For 9 films that contain gallium, the band gap and mean nearest-neighbour distance were calculated with LDA, using Quantum ESPRESSO, and are listed below.

```
crystal             crystal structure                     film  band gap (eV)  mean nearest-neighbour distance (Å)
GaInBi2(001)                    P-4m2                   19.0 Å          0.000                                 2.95
GaIn2As3(100)                   I-4m2                    8.3 Å          0.771                                 2.51
Al2Ga3As2P3(11-20)                R3m                    5.8 Å          0.240                                 2.35
GaAlP2(100)                     P-4m2                    9.6 Å          0.824                                 2.32
Al2Ga3P5(010)                      Cm                    3.8 Å          1.867                                 2.27
ScGaN2(11-20)                    R-3m                    9.3 Å          1.135                                 2.02
GaInO3(10-10)                P6_3/mmc                    5.7 Å          1.456                                 1.94
Ga2O3(100)                       C2/m                    5.9 Å          2.357                                 1.85
AlGa3O6(100)                        –  12 Å, Al at the surface          2.741                                 1.84
```

In the table, the mean nearest-neighbour distance of GaInBi2(001) (2.95 Å) is the largest, and that of AlGa3O6(100) (1.84 Å) the smallest. Ordering the crystals by mean nearest-neighbour distance shows that the band gap is generally smaller where the mean nearest-neighbour distance is larger. GaIn2As3(100) and Al2Ga3As2P3(11-20) depart from this tendency. The mean nearest-neighbour distance of GaIn2As3(100) is larger (2.51 Å against 2.35 Å), but its band gap is larger (0.771 eV against 0.240 eV).